# Computed distance to the site's neighbours and change in volume per atom for a set of point defects in crystals that contain niobium

Here we compare 7 point defects in crystals that contain niobium in terms of their distance to the site's neighbours and change in volume per atom. The values were computed with MACE-MPA-0, using MACE 0.3.16.

```
crystal   crystal structure                                           defect  mean distance to neighbours (Å)  change in volume (%)
TaNb2CN2               Imm2  25% Hf, +1.5% biaxial strain in the (001) plane                           2.2463                  -0.5
TaNb3N4               P-6m2                                          6.25% O                           2.2637                   0.2
TaNb4N5                  Cm                                            20% O                           2.2663                   0.3
Ta5NbN6               P-62m                                          5.56% C                           2.1424                   0.5
Ti4NbRu5               P4/m                       Hf-doped, cell of 30 atoms                           2.7230                   1.1
NbCrN                P4/nmm                       Mo-doped, cell of 24 atoms                           2.0973                   1.2
NbPbS2             P6_3/mmc                                           25% Se                           2.6071                   3.6
```

Of the crystals in the table, NbPbS2 with 25% Se has the largest change in volume per atom, at 3.6 %, and TaNb2CN2 with 25% Hf the smallest, at -0.5 %. In this table, the distance to the site's neighbours and the change in volume per atom show no clear relation to each other.